## Lattice parameter a and bulk modulus of crystals of space group P-42m

We collect here the lattice parameter a and bulk modulus of 12 crystals of space group P-42m. PBEsol calculations in the unnamed code provide every value.

| crystal | a (Å) | bulk modulus (GPa) |
|---|---|---|
| Si14SnPb | 5.5836 | 82 |
| Al2HgTe4 | 5.9412 | 34 |
| Sc2Ga5InN8 | 4.6267 | 167 |
| FeCu3Se2S2 | 5.3322 | 39 |
| Si14GeSn | 5.5134 | 87 |
| YAl2InN4 | 4.6761 | 155 |
| Ga4SbAs2P | 5.7215 | 67 |
| LiCuS | 5.4816 | 75 |
| ZnAl2Te4 | 5.8853 | 38 |
| LiTaCu2Se4 | 5.5896 | 23 |
| ScAl2InN4 | 4.5881 | 168 |
| Si14SnC | 5.3681 | 97 |

The lattice parameter a and the bulk modulus mostly move in opposite directions in this table. Si14SnPb and FeCu3Se2S2 run against this trend: Si14SnPb has the larger lattice parameter a (5.5836 Å against 5.3322 Å), yet its bulk modulus is higher, 82 GPa against 39 GPa. Another pair runs against the tendency. Although ZnAl2Te4 shows the larger lattice parameter a (5.8853 Å, compared with 5.5896 Å for LiTaCu2Se4), its bulk modulus of 38 GPa is higher than that of LiTaCu2Se4 (23 GPa). The bulk modulus ranges from 23 GPa for LiTaCu2Se4 to 168 GPa for ScAl2InN4.